Computed values for films with (010) faces: band gap, ionisation energy and electron affinity

For each of 8 films with (010) faces, the table gives the band gap, ionisation energy and electron affinity as calculated with vdW-DF2 in SIESTA. The geometries were taken from an earlier relaxation with PBEsol.

| crystal | crystal structure | film | band gap (eV) | ionisation energy (eV) | electron affinity (eV) |
|---|---|---|---|---|---|
| NaLiY2Se4(010) | C2/m | 6.1 Å | 1.1 | 4.4 | 3.24 |
| Ge3Sn(010) | P2_1/m | 8.2 Å, H-capped | 0.9 | 5.0 | 4.08 |
| PdSeS(010) | P2_1/c | 5.7 Å | 0.6 | 5.5 | 4.92 |
| Pb2O3(010) | Cmcm | 5.5 Å | 1.6 | 5.6 | 3.94 |
| GaInN2(010) | Cm | 8.4 Å | 0.8 | 5.7 | 4.94 |
| KIO3(010) | P2_1/m | 12.7 Å | 3.4 | 6.3 | 2.94 |
| YTaO4(010) | P2/c | 10.8 Å | 4.1 | 7.8 | 3.66 |
| CaCdS2O8(010) | Amm2 | 6.9 Å | 3.8 | 7.8 | 4.04 |

Where the band gap is larger, the ionisation energy is generally higher too. The tendency does not hold for NaLiY2Se4(010) and PdSeS(010). Here the crystal with the larger band gap, NaLiY2Se4(010) (1.1 eV against 0.6 eV), has the lower ionisation energy (4.4 eV against 5.5 eV). Of the crystals listed, 4 contain oxygen. Their mean ionisation energy is 6.9 eV, compared with 5.2 eV for the others.